## Fermi velocity, entropy at 298 K, Grüneisen parameter and density of states near the Fermi level for a set of crystals that contain indium

The table below gives calculated values of the Fermi velocity, entropy at 298 K, Grüneisen parameter and density of states near the Fermi level for 13 crystals that contain indium. All calculations used PBEsol as implemented in Quantum ESPRESSO.

| crystal | mean Fermi velocity (×10⁵ m/s) | entropy at 298 K (J/(K·mol of atoms)) | Grüneisen parameter at 300 K | DOS within 0.2 eV of the Fermi level (states/eV per atom) |
|---|---|---|---|---|
| Li2InAg (F-43m) | 10.50 | 33 | 1.523 | 0.32 |
| LiIn2Ru (Heusler) | 6.47 | 34 | 1.860 | 0.49 |
| Li2InAu (F-43m) | 10.67 | 34 | 1.689 | 0.30 |
| ZrInCu2 (Heusler) | 6.92 | 37 | 1.905 | 0.33 |
| HfInCu2 (Heusler) | 7.46 | 39 | 1.913 | 0.32 |
| TiInAg2 (Heusler) | 3.79 | 42 | 2.209 | 0.59 |
| MgInAg2 (Heusler) | 14.12 | 44 | 2.583 | 0.20 |
| HfInPd2 (Heusler) | 4.63 | 44 | 2.447 | 0.58 |
| InAs (rock salt) | 8.46 | 45 | 2.166 | 0.57 |
| InAg3 (Cu3Au type) | 12.22 | 45 | 2.697 | 0.29 |
| ScInAu2 (Heusler) | 7.26 | 47 | 2.483 | 0.44 |
| YInAu2 (Heusler) | 8.35 | 49 | 2.433 | 0.41 |
| InAu3 (Cu3Au type) | 11.68 | 52 | 4.157 | 0.31 |

At 4.157, the Grüneisen parameter of InAu3 is the largest in the table. That of Li2InAg, 1.523, is the smallest. With few exceptions, the entropy at 298 K is higher where the Grüneisen parameter is larger. Exceptions do occur. MgInAg2 has a larger Grüneisen parameter than YInAu2 (2.583 against 2.433), yet its entropy at 298 K is lower (44 J/(K·mol of atoms) against 49 J/(K·mol of atoms)). The 3 crystals that contain lithium have a mean Grüneisen parameter of 1.691, compared with 2.499 for the rest.